Films that contain aluminium, band gap and electron affinity

This entry lists 7 films that contain aluminium together with their band gap and electron affinity, which I obtained from HSEsol calculations in VASP. Before these calculations I relaxed the structures with HSE06.

```
crystal          crystal structure    film  band gap (eV)  electron affinity (eV)
Al4Sb2AsP(010)                  Cm   8.3 Å          1.526                    4.11
NbAlO4(010)               P2_12_12   9.9 Å          3.905                    3.79
ZnAlNO(100)                 Pca2_1  11.0 Å          2.974                    3.29
CaAl2O4(010)                P2_1/m   3.8 Å          5.151                    1.26
InAlN2(010)                 Pna2_1   6.6 Å          2.403                    3.83
Al4GaAsP4(010)                  Cm   7.8 Å          1.953                    4.16
Al2CuAgTe4(100)              I-42m   9.1 Å          1.385                    4.21
```

- I see the electron affinity and the band gap moving in opposite directions in most cases: a crystal with a larger electron affinity usually has a smaller band gap.
- An exception I find is NbAlO4(010), whose electron affinity (3.79 eV) is larger than that of ZnAlNO(100) (3.29 eV) while its band gap (3.905 eV) is larger than that of ZnAlNO(100) (2.974 eV).
- The 3 crystals that contain oxygen have a mean band gap of 4.010 eV, the others one of 1.817 eV.
- The largest band gap here belongs to CaAl2O4(010), at 5.151 eV. At the other end is Al2CuAgTe4(100), with 1.385 eV.